The table below lists the volume per atom and density of states near the Fermi level of 9 crystals that contain thallium, calculated with PBEsol in Quantum ESPRESSO.

\begin{tabular}{lrr}
\hline
crystal & volume per atom (Å³) & DOS within 0.2 eV of the Fermi level (states/eV per atom) \\
\hline
MgTlGe (P6\_3mc) & 24.5 & 0.438 \\
YTlCdN2 (Pmm2) & 21.3 & 0.045 \\
ZrAlTlAs2 (P-4m2) & 26.2 & 0.743 \\
YTl3 (Cu3Au type) & 25.5 & 0.463 \\
LaZnTl (P6\_3/mmc) & 25.0 & 0.633 \\
LiTlGe (P6\_3mc) & 21.6 & 0.182 \\
Tl2BiSb (P4/mmm) & 29.0 & 0.493 \\
NaTlO (P4/nmm) & 20.1 & 0.315 \\
Sc2TlAs2P (P-6m2) & 26.6 & 0.322 \\
\hline
\end{tabular}

At 29.0 Å³, the volume per atom of Tl2BiSb is the largest listed, whereas that of NaTlO, at 20.1 Å³, is the smallest. Crystals with a larger volume per atom tend to have a higher density of states near the Fermi level as well, though the trend is not strict. Compare Sc2TlAs2P with LaZnTl. The former has the larger volume per atom, 26.6 Å³ against 25.0 Å³, but its density of states near the Fermi level is lower, 0.322 states/eV per atom against 0.633 states/eV per atom.